### Maximum atomic spin moment, change in volume per atom and distance to the site's neighbours for a set of point defects in crystals that contain palladium

The table below lists the maximum atomic spin moment, change in volume per atom and distance to the site's neighbours of 6 point defects in crystals that contain palladium, calculated with r2SCAN in the unnamed code.

| crystal | crystal structure | defect | max. spin moment of an atom (μB) | change in volume (%) | mean distance to neighbours (Å) |
|---|---|---|---|---|---|
| CoPdO2 | R-3m | 14.3% Fe | 3.4 | -0.278 | 1.9322 |
| Li2PdO2 | Immm | F-doped, cell of 45 atoms | 0.3 | 0.935 | 2.0739 |
| K2PdBr4 | P4/mmm | Se-doped, cell of 28 atoms | 0.3 | 0.174 | 2.3507 |
| MnPd | CsCl type | Cu-doped, cell of 32 atoms | 4.3 | -0.845 | 2.6527 |
| MnFeNi3Pd3 | Pmmm | 8.33% Li | 4.0 | -0.532 | 2.6794 |
| InPd | CsCl type | Fe-doped, cell of 32 atoms | 3.4 | -1.224 | 2.7579 |

Change in volume per atom and distance to the site's neighbours run roughly against each other: the crystals with a larger change in volume per atom mostly have a smaller distance to the site's neighbours. A counterexample is given by F-doped Li2PdO2 and CoPdO2 with 14.3% Fe. Although F-doped Li2PdO2 has the larger change in volume per atom (0.935 % against -0.278 %), a larger distance to the site's neighbours is obtained for it (2.0739 Å against 1.9322 Å). The largest change in volume per atom in the table is found for F-doped Li2PdO2 (0.935 %), and the smallest change in volume per atom for Fe-doped InPd (-1.224 %).